**Calculated density, lattice parameter a and formation energy of crystals of space group Pmm2 that contain platinum**

Calculations with SevenNet-0 in SevenNet provided the density, lattice parameter a and formation energy of 16 crystals of space group Pmm2 that contain platinum, which are presented in the following table.

| crystal | density (g/cm³) | a (Å) | formation energy (eV/atom) |
|---|---|---|---|
| AgAuPt2 | 17.3 | 2.83 | -0.01 |
| Fe2CoPt3Rh2 | 14.5 | 3.72 | -0.12 |
| Co2Ni2PdPt3 | 14.3 | 3.75 | -0.02 |
| Fe2CoNiPt3Rh | 14.3 | 3.82 | -0.09 |
| CrFeAuPt | 14.2 | 2.80 | -0.03 |
| Fe2Ni2PdPt3 | 14.1 | 3.74 | -0.09 |
| CuPtMo2 | 12.8 | 2.69 | -0.13 |
| NiPtMo2 | 12.8 | 2.73 | -0.25 |
| CrFePdPt | 12.4 | 2.69 | -0.17 |
| MnFe3CoNiPt2 | 12.2 | 3.63 | -0.07 |
| CrFeNiPt | 11.9 | 2.62 | -0.13 |
| Pd7PtSi4 | 9.9 | 3.83 | -0.62 |
| Co7PtSi4 | 8.8 | 3.70 | -0.43 |
| Ni7PtSi4 | 8.6 | 3.67 | -0.55 |
| PdPtTeS | 8.3 | 3.82 | -0.34 |
| Al8Co3Cu3Pt2 | 7.7 | 2.88 | -0.58 |

Pd7PtSi4 shows the largest lattice parameter a in the set, 3.83 Å, while the smallest lattice parameter a, 2.62 Å, is found for CrFeNiPt. Taken across the table, formation energy and lattice parameter a vary without any evident pattern between them. Taking separately the 3 crystals that contain chromium, one finds a mean lattice parameter a of 2.70 Å for them and of 3.45 Å for the rest.